## Table of band gaps for crystals of three elements

Calculations with r2SCAN in GPAW 26.7.0 give the band gaps of the 10 crystals of three elements shown in the table. Structural relaxation was carried out separately, with LDA, prior to these calculations. Note on the columns: the mean atomic mass is obtained from the formula, not from the calculations.

| crystal | structure | band gap (eV) | mean atomic mass (u) |
|---|---|---|---|
| GePb3C2 | P3m1 | 0.0 | 119.7 |
| HfWO4 | I-4m2 | 0.0 | 71.1 |
| InCuO2 | P6_3/mmc | 0.8 | 52.6 |
| TiNbC2 | P6_3mc | 0.0 | 41.2 |
| NbV2B3 | I4/mmm | 0.0 | 37.9 |
| SrTiO3 | P4mm | 2.4 | 36.7 |
| ScGaN2 | R-3m | 1.9 | 35.7 |
| Al4AsP3 | Amm2 | 1.6 | 34.5 |
| Si2GeN4 | P2_1/m | 4.5 | 26.4 |
| TiSiO4 | Cmmm | 1.6 | 23.3 |

As a rule, though not without exception, a crystal with a higher mean atomic mass has a smaller band gap. Compare SrTiO3 and TiSiO4: the mean atomic mass is 36.7 u for SrTiO3 and 23.3 u for TiSiO4, so SrTiO3 has the higher mean atomic mass. Its band gap, however, is larger: 2.4 eV against 1.6 eV. Another counterexample follows from the values for InCuO2 and NbV2B3. The mean atomic mass is 52.6 u for InCuO2 and 37.9 u for NbV2B3, and the band gap is 0.8 eV for InCuO2 and 0.0 eV for NbV2B3, so InCuO2 has the higher mean atomic mass but its band gap is larger.